### A table of minimum direct gap and effective electron mass for crystals of space group P3m1 that contain carbon

For this table we took 6 crystals of space group P3m1 that contain carbon and ran PBEsol calculations in SIESTA to get their minimum direct gap and effective electron mass. Before any of this, the crystal structures had been relaxed with PBE. We did not compute the mean atomic mass. We just read it off the chemical formula.

| crystal | mean atomic mass (u) | minimum direct gap (eV) | electron mass (mₑ) |
|---|---|---|---|
| Si7GeC8 | 22.83 | 3.2 | 0.4 |
| Si5GeC6 | 23.76 | 3.0 | 0.4 |
| ZrSi7C8 | 23.99 | 1.0 | 1.0 |
| Si5SnC6 | 27.60 | 2.5 | 0.4 |
| ZrSiC2 | 35.83 | 0.4 | 0.9 |
| Hf2Si3C5 | 50.13 | 1.1 | 0.6 |

On the whole, effective electron mass and minimum direct gap pulled in opposite directions here. Where the effective electron mass was larger, the minimum direct gap was mostly smaller. Take ZrSi7C8 and ZrSiC2. ZrSi7C8 had a larger effective electron mass (1.0 mₑ vs. 0.9 mₑ) but a larger minimum direct gap (1.0 eV vs. 0.4 eV), which went against the trend.